## Calculated effective electron mass, band gap and effective hole mass of crystals that contain carbon

The table lists the effective electron mass, band gap and effective hole mass of 9 crystals that contain carbon, calculated with TASK in GPAW. The geometries come from a prior relaxation with PBE.

```json
[
  {"crystal": "MgCN2", "structure": "R-3m", "electron mass (mₑ)": 1.06, "band gap (eV)": 5.260, "hole mass (mₑ)": 1.23},
  {"crystal": "SrCN2", "structure": "R-3m", "electron mass (mₑ)": 0.83, "band gap (eV)": 5.813, "hole mass (mₑ)": 1.13},
  {"crystal": "SiC", "structure": "P3m1", "electron mass (mₑ)": 0.34, "band gap (eV)": 2.429, "hole mass (mₑ)": 0.55},
  {"crystal": "Si3PbC4", "structure": "P3m1", "electron mass (mₑ)": 0.33, "band gap (eV)": 1.080, "hole mass (mₑ)": 0.55},
  {"crystal": "SiC", "structure": "P6_3mc", "electron mass (mₑ)": 0.33, "band gap (eV)": 2.950, "hole mass (mₑ)": 0.65},
  {"crystal": "SiSnC2", "structure": "P3m1", "electron mass (mₑ)": 0.31, "band gap (eV)": 1.661, "hole mass (mₑ)": 0.44},
  {"crystal": "GeSiC2", "structure": "P3m1", "electron mass (mₑ)": 0.31, "band gap (eV)": 2.371, "hole mass (mₑ)": 0.51},
  {"crystal": "SiPbC2", "structure": "P3m1", "electron mass (mₑ)": 0.10, "band gap (eV)": 0.513, "hole mass (mₑ)": 0.18},
  {"crystal": "SnC", "structure": "P3m1", "electron mass (mₑ)": 0.09, "band gap (eV)": 1.177, "hole mass (mₑ)": 0.21}
]
```

Crystals with a larger effective hole mass tend to have a larger effective electron mass as well. SiC (P6_3mc) runs against this trend: its effective hole mass is larger than that of SiC (P3m1) (0.65 mₑ against 0.55 mₑ), yet its effective electron mass is smaller (0.33 mₑ against 0.34 mₑ).